We report here the density of states near the Fermi level, substitution energy and change in volume per atom of 7 point defects in crystals that contain calcium, each calculated with PBE in Quantum ESPRESSO.

```
crystal     crystal structure                      defect  DOS within 0.4 eV of the Fermi level (states/eV per atom)  substitution energy (eV)  change in volume (%)
CaLi4CdGe2               R-3m  In-doped, cell of 32 atoms                                                       0.25                      0.54                -1.452
CaIn2                P6_3/mmc  Sc-doped, cell of 36 atoms                                                       0.26                      0.80                -1.195
CaAg                     Cmcm  Ga-doped, cell of 24 atoms                                                       0.59                     -0.07                -0.296
Ca4InBi                  P4mm  Na-doped, cell of 24 atoms                                                       0.63                      0.61                 0.234
Ca2Mg3Si                 R-3m  Sb-doped, cell of 24 atoms                                                       0.61                     -1.11                 2.130
CaPd2Ge2               I4/mmm  Sn-doped, cell of 25 atoms                                                       0.48                      0.24                 2.483
SrCaCu2Sb2              P-3m1  Pb-doped, cell of 24 atoms                                                       0.20                      1.68                 4.982
```

At 4.982 %, the change in volume per atom of Pb-doped SrCaCu2Sb2 is the largest in the table. That of In-doped CaLi4CdGe2, -1.452 %, is the smallest. Comparing the substitution energy with the change in volume per atom across the table reveals no clear trend.

For the neutral defects studied, energies are given relative to the pure elements, with which atoms are exchanged.